These 12 crystals of three elements are listed with their maximum zone-centre phonon frequency without LO shift, minimum optical phonon frequency and volume per atom, which we calculated with PBEsol in the unnamed plane-wave code.

```
crystal,structure,"max. phonon at Γ, no LO shift (cm⁻¹)",min. optical phonon at Γ (cm⁻¹),volume per atom (Å³)
HfNF,half-Heusler,539.6,249.60,11.2
VMoSi4,C2/m,423.4,229.66,12.9
MgAgSn,half-Heusler,197.2,140.51,22.3
CaTiO3,P4mm,658.4,138.89,11.7
TiMoGe,I4/mmm,287.5,120.38,15.7
KTaO3,R-3,775.7,94.96,15.1
Hf2CO,R3m,634.8,75.06,15.0
Cu2SiS3,Cmc2_1,542.3,67.45,17.1
TlIr2Sn2,P-3m1,184.4,64.62,19.9
SrIrAs,P6_3/mmc,247.6,51.44,22.7
GaIn3As4,R3m,247.1,35.49,26.8
HgCdSe2,P3m1,180.3,25.73,28.5
```

Looking at volume per atom, the range runs from 11.2 Å³ for HfNF up to 28.5 Å³ for HgCdSe2. A larger volume per atom usually comes with a lower minimum optical phonon frequency here, with some exceptions. The trend fails for MgAgSn and Hf2CO. MgAgSn leads in volume per atom, 22.3 Å³ to 15.0 Å³, and yet its minimum optical phonon frequency of 140.51 cm⁻¹ is higher than the 75.06 cm⁻¹ of Hf2CO. The mean volume per atom is 13.9 Å³ for the 3 crystals that contain oxygen and 19.7 Å³ for all the others.